Computed substitution energy and maximum gap near the Fermi level of selenium-doped crystals that contain nitrogen

Let's look at 8 selenium-doped crystals that contain nitrogen. We use Quantum ESPRESSO with PBEsol to calculate their substitution energy and maximum gap near the Fermi level, and the table sums them up.

| crystal | crystal structure | defect | substitution energy (eV) | max. gap near the Fermi level (eV) |
|---|---|---|---|---|
| Sc4In3N7 | C2/m | Se-doped, cell of 28 atoms | 2.9 | 1.281 |
| Ga4InN5 | I-4 | Se-doped, cell of 30 atoms | 2.2 | 0.854 |
| BeSiN2 | Pna2_1 | Se-doped, cell of 64 atoms | 7.0 | 3.197 |
| AlN | wurtzite | Se-doped, +0.75% biaxial strain in the (0001) plane, cell of 36 atoms | 5.7 | 3.408 |
| AlGa4N5 | I-4 | Se-doped, cell of 30 atoms | 3.3 | 1.808 |
| Si2GeN4 | P2_1/m | Se-doped, cell of 28 atoms | 4.8 | 1.377 |
| Ga3AlN4 | P3m1 | Se-doped, cell of 32 atoms | 4.1 | 1.321 |
| Si3Ge3N8 | R3 | Se-doped, cell of 28 atoms | 4.6 | 1.463 |

When the substitution energy goes up, the maximum gap near the Fermi level mostly goes up with it. Take Se-doped Si2GeN4 and Se-doped AlGa4N5. The substitution energy of Se-doped Si2GeN4 is higher, 4.8 eV against 3.3 eV, but its maximum gap near the Fermi level, 1.377 eV, is smaller than that of Se-doped AlGa4N5, 1.808 eV. We get a mean substitution energy of 5.5 eV for the 3 crystals that contain silicon and 3.6 eV for all the others. All defects here carry no charge. Their energies refer to atoms exchanged with the pure elements.